Here we collect the formation energy and mean nearest-neighbour distance of 15 crystals of four elements. Every value was calculated with LDA, using SIESTA 5.4.2.

| crystal | structure | formation energy (eV/atom) | mean nearest-neighbour distance (Å) |
|---|---|---|---|
| ZrCdSeO2 | P4/mmm | -1.994 | 2.315 |
| AlGaIn2Sb4 | Cm | -0.100 | 2.683 |
| Mo2TeSeS2 | P3m1 | -0.821 | 2.476 |
| Sc2GeTe2Se2 | I-4m2 | -1.041 | 2.752 |
| Cd2Sn2Se3S | Pm | -0.503 | 2.759 |
| Zn5Te2SeS2 | R3m | -0.541 | 2.395 |
| SiGeSn2O8 | Immm | -2.131 | 1.856 |
| TaNb3As2N2 | Pmm2 | -0.909 | 2.372 |
| Nb2MoCN2 | P3m1 | -1.029 | 2.153 |
| MgCrPCl | R3m | -0.663 | 2.479 |
| TiNbSeS3 | P3m1 | -1.360 | 2.449 |
| Ba2NbSnO6 | P4/mmm | -3.065 | 2.198 |
| ZrHfTi2O8 | I-4 | -3.742 | 1.886 |
| TaPb2BiO6 | Pmm2 | -1.991 | 2.079 |
| ScGeSbTe4 | R3m | -0.500 | 2.884 |

If you sort the crystals by formation energy, the mean nearest-neighbour distance generally climbs along with it, if not at every single step. Not all crystals follow this pattern. The formation energy is higher for Zn5Te2SeS2 (-0.541 eV/atom) than for Sc2GeTe2Se2 (-1.041 eV/atom), whereas the mean nearest-neighbour distance of Zn5Te2SeS2 (2.395 Å) is smaller than that of Sc2GeTe2Se2 (2.752 Å). No crystal here goes above the formation energy of AlGaIn2Sb4, which is -0.100 eV/atom, or below that of ZrHfTi2O8, which is -3.742 eV/atom. Compare Sc2GeTe2Se2 with Nb2MoCN2: the formation energy is almost equal, -1.041 eV/atom against -1.029 eV/atom, while the mean nearest-neighbour distance is 2.752 Å against 2.153 Å.